**Mean nearest-neighbour distance, minimum direct gap and energy above the bulk of single layers**

Here we look at 10 single layers. For each one, the mean nearest-neighbour distance, minimum direct gap and energy above the bulk were calculated with r2SCAN+rVV10, using the unnamed code.

\begin{tabular}{lrrr}
\hline
crystal & mean nearest-neighbour distance (Å) & minimum direct gap (eV) & energy above the bulk (J/m²) \\
\hline
Pt4SeS3O4 & 2.205 & 1.37 & 0.75 \\
V2O5 & 1.682 & 2.76 & 0.47 \\
ScGe2SbS5 & 2.626 & 0.93 & 0.36 \\
GeSb2Te4 & 2.959 & 0.62 & 0.34 \\
Ge2Sb4Te7Se & 2.933 & 0.61 & 0.32 \\
TiAsCl & 2.506 & 1.22 & 0.30 \\
Bi3SbTe6 & 3.050 & 1.33 & 0.29 \\
Sb4Te4SeS & 2.793 & 1.10 & 0.28 \\
Pt2Sn3S10 & 2.465 & 2.04 & 0.27 \\
Y2GeI2 & 2.994 & 0.82 & 0.22 \\
\hline
\end{tabular}

In most cases, a crystal whose minimum direct gap is larger has a smaller mean nearest-neighbour distance. Compare Bi3SbTe6 with ScGe2SbS5. Although Bi3SbTe6 has the larger minimum direct gap of the two (1.33 eV and 0.93 eV), its mean nearest-neighbour distance of 3.050 Å is larger than the 2.626 Å of ScGe2SbS5. The largest mean nearest-neighbour distance in this table is that of Bi3SbTe6, 3.050 Å, while the smallest is that of V2O5, 1.682 Å.